# Data set: ionisation energy, electron affinity and minimum direct gap of films with (10-10) faces

The data set covers 10 films with (10-10) faces. For each of them the ionisation energy, electron affinity and minimum direct gap were calculated in GPAW with HSE06@PBE, and the results are listed in the table. The crystal structures used here had already been relaxed with PBE before these calculations were run.

```
crystal        crystal structure             film  ionisation energy (eV)  electron affinity (eV)  minimum direct gap (eV)
SiC(10-10)                P6_3mc  5.4 Å, H-capped                   5.727                   1.518                      4.2
MgTe(10-10)             wurtzite            4.0 Å                   6.316                   2.716                      3.6
K2PtF6(10-10)              P-3m1           15.3 Å                   7.407                   2.818                      4.6
AlN(10-10)              wurtzite            5.4 Å                   6.561                   2.823                      3.8
ZnS(10-10)                P6_3mc           13.3 Å                   6.655                   3.676                      3.0
GaAs(10-10)             wurtzite            7.0 Å                   5.354                   3.696                      1.7
GaN(10-10)              wurtzite           13.9 Å                   6.532                   3.868                      2.7
CdTe(10-10)             wurtzite           16.2 Å                   5.722                   4.035                      1.7
BP(10-10)               wurtzite           13.8 Å                   5.339                   4.087                      2.2
ZnO(10-10)              wurtzite            5.7 Å                   7.389                   4.423                      3.0
```

As a rule, though not without exceptions, the crystals whose minimum direct gap is larger are those whose electron affinity is smaller. An example that runs the other way is ZnO(10-10), whose minimum direct gap of 3.0 eV is larger than the 1.7 eV of GaAs(10-10), while its electron affinity, 4.423 eV, is larger than the 3.696 eV found for GaAs(10-10). Of all entries, ZnO(10-10) has the largest electron affinity, at 4.423 eV, while SiC(10-10) has the smallest electron affinity, at 1.518 eV.